For 11 crystals that contain strontium we compute the density, volume per atom and band gap with vdW-DF-cx in SIESTA 5.4.2. The table gives the values. Unlike the other columns, the mean atomic mass results from the formula alone.

| crystal | structure | mean atomic mass (u) | density (g/cm³) | volume per atom (Å³) | band gap (eV) |
|---|---|---|---|---|---|
| SrBi3 | Cu3Au type | 178.64 | 9.235 | 32.12 | 0.00 |
| SrHf2PbO6 | P4/mmm | 74.78 | 8.876 | 13.99 | 3.15 |
| KSrHfBiO6 | F-43m | 61.02 | 7.021 | 14.43 | 0.98 |
| BaSrHfTiO6 | F-43m | 54.73 | 6.893 | 13.18 | 2.47 |
| SrSn3O4 | Cm | 63.47 | 6.054 | 17.41 | 0.89 |
| SrTiO3 | cubic perovskite | 36.70 | 5.103 | 11.94 | 1.83 |
| Sr2TiO4 | I4/mmm | 41.01 | 5.024 | 13.56 | 2.00 |
| SrGa2Se4 | Cccm | 77.56 | 4.766 | 27.03 | 1.79 |
| SrTiO3 | R-3 | 36.70 | 4.615 | 13.20 | 3.71 |
| Sr3CrN3 | P6_3/m | 50.98 | 4.446 | 19.04 | 0.00 |
| SrS | rock salt | 59.84 | 3.660 | 27.15 | 2.45 |

The table shows a tendency for the mean atomic mass to increase with the volume per atom. A case that does not fit is the comparison of Sr3CrN3 (volume per atom 19.04 Å³, mean atomic mass 50.98 u) with SrHf2PbO6 (volume per atom 13.99 Å³, mean atomic mass 74.78 u), where the larger volume per atom is accompanied by a lower mean atomic mass.

Sr2TiO4 and BaSrHfTiO6 also depart from the tendency. Sr2TiO4 has the larger volume per atom of the two, at 13.56 Å³ against 13.18 Å³, yet its mean atomic mass of 41.01 u is lower than the 54.73 u of BaSrHfTiO6. Averaging over the 7 crystals that contain oxygen, we obtain a volume per atom of 13.96 Å³. The remaining crystals average 26.34 Å³. The largest value of the volume per atom belongs to SrBi3 (32.12 Å³) and the smallest to SrTiO3 (cubic perovskite) (11.94 Å³).